Calculations with r2SCAN, carried out in VASP 6.6.1, gave the mean nearest-neighbour distance and formation energy of 12 crystals of space group Amm2 that contain arsenic shown in the table. The mean atomic mass was not calculated but followed directly from the formula of each crystal.

```json
[
  {"crystal": "B8SbAsP6", "mean atomic mass (u)": 29.31, "mean nearest-neighbour distance (Å)": 1.980, "formation energy (eV/atom)": -0.292},
  {"crystal": "TaNb2AsO10", "mean atomic mass (u)": 42.98, "mean nearest-neighbour distance (Å)": 1.811, "formation energy (eV/atom)": -2.469},
  {"crystal": "AlGaIn2AsN3", "mean atomic mass (u)": 55.41, "mean nearest-neighbour distance (Å)": 2.068, "formation energy (eV/atom)": -0.239},
  {"crystal": "GaAl3As4", "mean atomic mass (u)": 56.29, "mean nearest-neighbour distance (Å)": 2.456, "formation energy (eV/atom)": -0.586},
  {"crystal": "Al4SbAs3", "mean atomic mass (u)": 56.81, "mean nearest-neighbour distance (Å)": 2.486, "formation energy (eV/atom)": -0.504},
  {"crystal": "Sc2AlGaAs4", "mean atomic mass (u)": 60.79, "mean nearest-neighbour distance (Å)": 2.520, "formation energy (eV/atom)": -0.741},
  {"crystal": "Al3GaSbAs3", "mean atomic mass (u)": 62.15, "mean nearest-neighbour distance (Å)": 2.487, "formation energy (eV/atom)": -0.456},
  {"crystal": "Al3GaSb2As2", "mean atomic mass (u)": 68.00, "mean nearest-neighbour distance (Å)": 2.533, "formation energy (eV/atom)": -0.378},
  {"crystal": "Hf2Ni8AsP3", "mean atomic mass (u)": 71.03, "mean nearest-neighbour distance (Å)": 2.292, "formation energy (eV/atom)": -0.736},
  {"crystal": "AlGa3Sb2As2", "mean atomic mass (u)": 78.69, "mean nearest-neighbour distance (Å)": 2.528, "formation energy (eV/atom)": -0.328},
  {"crystal": "Al2In4B2Sb3As5", "mean atomic mass (u)": 79.67, "mean nearest-neighbour distance (Å)": 2.381, "formation energy (eV/atom)": -0.101},
  {"crystal": "Ga3InSb2As2", "mean atomic mass (u)": 89.67, "mean nearest-neighbour distance (Å)": 2.557, "formation energy (eV/atom)": -0.282}
]
```

In most cases, a larger mean nearest-neighbour distance was accompanied by a higher mean atomic mass. Compared with Al2In4B2Sb3As5, Sc2AlGaAs4 had a larger mean nearest-neighbour distance (2.520 Å against 2.381 Å) but a lower mean atomic mass (60.79 u against 79.67 u), contrary to the trend. The mean nearest-neighbour distance was largest for Ga3InSb2As2 (2.557 Å) and smallest for TaNb2AsO10 (1.811 Å).